Crystals of space group Fm-3m: band gap and volume per atom

The workflow computed band gap and volume per atom for 15 crystals of space group Fm-3m. It used r2SCAN as the method and VASP 6.6.1 as the program. The results are collected in the following table.

```
crystal    band gap (eV)  volume per atom (Å³)
Rb2NaInF6           6.43                  16.2
K2NaSbCl6           3.40                  29.8
Sr2ZrPbO6           3.16                  14.7
Mg2FeH6             2.45                   7.1
TiGe2SnO6           2.19                  12.2
K2NbVO6             0.84                  11.8
Cs3Bi               0.78                  51.5
K2TaBr6             0.00                  31.9
K2WCl6              0.00                  25.9
Au3W                0.00                  17.0
Ba2FePbO6           0.00                  13.9
HfNbPb2O6           0.00                  13.7
Mg3WS6              0.00                  21.5
AgW3                0.00                  16.2
V3Mo                0.00                  13.8
```

The largest volume per atom in the table is that of Cs3Bi, 51.5 Å³. The smallest is that of Mg2FeH6, 7.1 Å³. In this table, the volume per atom and the band gap show no clear relation. The 5 crystals that contain oxygen have a mean volume per atom of 13.3 Å³. The other crystals have a mean volume per atom of 23.1 Å³.